# How films with (010) faces compare in density of states near the Fermi level and work function

Using Quantum ESPRESSO and PBE, we calculated the density of states near the Fermi level and work function for 21 films with (010) faces, and the table shows the results.

<table>
<tr><th>crystal</th><th>crystal structure</th><th>film</th><th>DOS within 0.2 eV of the Fermi level (states/eV per atom)</th><th>work function (eV)</th></tr>
<tr><td>Ba2InBi(010)</td><td>Amm2</td><td>10.6 Å</td><td>1.016</td><td>2.86</td></tr>
<tr><td>Ca2ZnPt(010)</td><td>Amm2</td><td>6.3 Å</td><td>0.458</td><td>3.32</td></tr>
<tr><td>Zr3Ti2VC6(010)</td><td>C2/m</td><td>4.8 Å</td><td>0.563</td><td>3.49</td></tr>
<tr><td>TiVSi4(010)</td><td>P2/c</td><td>16.9 Å</td><td>0.643</td><td>3.83</td></tr>
<tr><td>HfTiSi2(010)</td><td>–</td><td>10 Å, Hf at the surface</td><td>0.707</td><td>3.93</td></tr>
<tr><td>Al3Ag(010)</td><td>C2/m</td><td>8.9 Å</td><td>0.351</td><td>3.99</td></tr>
<tr><td>TiVWN3(010)</td><td>Amm2</td><td>4.3 Å</td><td>0.693</td><td>4.08</td></tr>
<tr><td>NiPdSiGe(010)</td><td>Pmc2_1</td><td>18.2 Å</td><td>0.389</td><td>4.27</td></tr>
<tr><td>CoCuAg(010)</td><td>P2_1/m</td><td>4.0 Å</td><td>0.931</td><td>4.32</td></tr>
<tr><td>W3Si4Ge2(010)</td><td>C2/m</td><td>9.2 Å</td><td>0.579</td><td>4.41</td></tr>
<tr><td>TiTa(010)</td><td>Cmmm</td><td>4.6 Å</td><td>1.906</td><td>4.42</td></tr>
<tr><td>AgW2(010)</td><td>Fmmm</td><td>4.4 Å</td><td>0.736</td><td>4.44</td></tr>
<tr><td>WMoSi4(010)</td><td>Cmmm</td><td>3.9 Å</td><td>1.127</td><td>4.49</td></tr>
<tr><td>TiPdSi2(010)</td><td>Pmn2_1</td><td>11.8 Å</td><td>0.617</td><td>4.59</td></tr>
<tr><td>NiIrSi2(010)</td><td>Pmc2_1</td><td>11.9 Å</td><td>0.354</td><td>4.66</td></tr>
<tr><td>NbW2Mo(010)</td><td>Imm2</td><td>6.8 Å</td><td>0.996</td><td>4.70</td></tr>
<tr><td>CoTe2(010)</td><td>Pnnm</td><td>15.7 Å</td><td>0.558</td><td>4.75</td></tr>
<tr><td>VBiN2F2(010)</td><td>Cmmm</td><td>15.1 Å</td><td>0.554</td><td>4.91</td></tr>
<tr><td>ReW(010)</td><td>–</td><td>9 Å, Re at the surface</td><td>1.085</td><td>5.01</td></tr>
<tr><td>FeCoB2(010)</td><td>P2_1/m</td><td>4.5 Å</td><td>0.755</td><td>5.09</td></tr>
<tr><td>NbTe2(010)</td><td>C2/m</td><td>5.4 Å</td><td>0.730</td><td>5.12</td></tr>
</table>

In this set, the work function does not follow the density of states near the Fermi level in any obvious way. TiTa(010) has the highest density of states near the Fermi level in the table, at 1.906 states/eV per atom, and Al3Ag(010) the lowest, at 0.351 states/eV per atom.